### Data set on crystals that contain silver, with density, minimum optical phonon frequency and volume per atom

The values below were calculated, not measured. They cover density, minimum optical phonon frequency and volume per atom for 12 crystals that contain silver and were obtained with AM05 in VASP.

| crystal | structure | density (g/cm³) | min. optical phonon at Γ (cm⁻¹) | volume per atom (Å³) |
|---|---|---|---|---|
| LiAgF2 | P6_3/mmc | 5.79 | 21.1 | 10.953 |
| CuAgCl2 | R3m | 4.61 | 21.4 | 21.835 |
| AgGaS2 | I-42d | 4.76 | 36.2 | 21.101 |
| LiAgF2 | P3m1 | 4.95 | 39.8 | 12.823 |
| AlAgS2 | P3m1 | 4.61 | 41.2 | 17.923 |
| KAg2Sb | Heusler | 6.85 | 45.3 | 22.825 |
| Ag2O | Pn-3m | 7.33 | 46.2 | 17.505 |
| AlAgTe2 | P3m1 | 6.17 | 57.9 | 26.251 |
| LaAg2 | P6/mmm | 8.37 | 75.5 | 23.451 |
| CuAg | Pmmn | 10.03 | 77.4 | 14.186 |
| AgAu | P4/mmm | 15.14 | 102.2 | 16.713 |
| MgAgSb | half-Heusler | 6.21 | 136.3 | 22.617 |

Where the density was higher, the minimum optical phonon frequency was mostly higher too. Against this tendency, LiAgF2 (P6_3/mmc) had a higher density than AlAgS2 (5.79 g/cm³ and 4.61 g/cm³) but a lower minimum optical phonon frequency (21.1 cm⁻¹ and 41.2 cm⁻¹).

Another exception was found for LaAg2 and MgAgSb. The density of LaAg2 was higher (8.37 g/cm³ against 6.21 g/cm³ for MgAgSb), but its minimum optical phonon frequency of 75.5 cm⁻¹ was lower than the 136.3 cm⁻¹ of MgAgSb. The minimum optical phonon frequency ranged from 21.1 cm⁻¹ for LiAgF2 (P6_3/mmc) to 136.3 cm⁻¹ for MgAgSb. A similar density (6.17 g/cm³ for AlAgTe2, 6.21 g/cm³ for MgAgSb) did not mean a similar minimum optical phonon frequency, which came out as 57.9 cm⁻¹ and 136.3 cm⁻¹.